### Crystals that contain oxygen: calculated band gap and mean nearest-neighbour distance

For 18 crystals that contain oxygen, the band gap and mean nearest-neighbour distance were calculated with PBE+D3 using SIESTA 5.4.2, and the results are collected in the table. The column for mean atomic mass was filled in from the formulas, not from the calculations.

| crystal | structure | mean atomic mass (u) | band gap (eV) | mean nearest-neighbour distance (Å) |
|---|---|---|---|---|
| CO2 | P4_12_12 | 14.7 | 6.37 | 1.384 |
| MgO | rock salt | 20.2 | 4.51 | 2.120 |
| CdCO3 | R-3c | 34.5 | 2.79 | 1.507 |
| CsNaH2O2 | Pm | 31.7 | 2.51 | 1.520 |
| LuInO3 | Pnma | 67.6 | 2.39 | 2.164 |
| Sr5CdO6 | Pmmm | 53.9 | 2.22 | 2.513 |
| LiInO2 | I4_1/amd | 38.4 | 1.86 | 2.201 |
| Si2GeSnO8 | Immm | 31.3 | 1.78 | 1.844 |
| Si2SnS2O4 | P1 | 33.7 | 1.63 | 1.788 |
| Cs5Rb6NaO12 | Pmm2 | 58.0 | 1.56 | 2.181 |
| Li3AlGa2O6 | C2/m | 23.6 | 1.52 | 1.897 |
| Rb2PbO3 | Cmcm | 71.0 | 1.13 | 2.360 |
| Mg2Zn4CdSnO8 | P1 | 41.8 | 1.10 | 2.024 |
| Ge3SnO8 | P2 | 38.7 | 0.98 | 1.915 |
| GeO2 | P4_2/mnm | 34.9 | 0.71 | 1.914 |
| GeSnO4 | P-42_1m | 42.6 | 0.17 | 1.960 |
| SrMg2CO | P3m1 | 32.8 | 0.00 | 2.334 |
| Li4Se6CO | P31m | 44.1 | 0.00 | 2.212 |

In this set, the mean nearest-neighbour distance was largest for Sr5CdO6, with 2.513 Å, and smallest for CO2, with 1.384 Å. On the whole, the mean atomic mass was higher where the mean nearest-neighbour distance was larger, although the tendency was not strict. Comparing SrMg2CO with GeSnO4 went against the tendency: the mean nearest-neighbour distance of SrMg2CO was larger (2.334 Å against 1.960 Å), yet its mean atomic mass was lower (32.8 u against 42.6 u).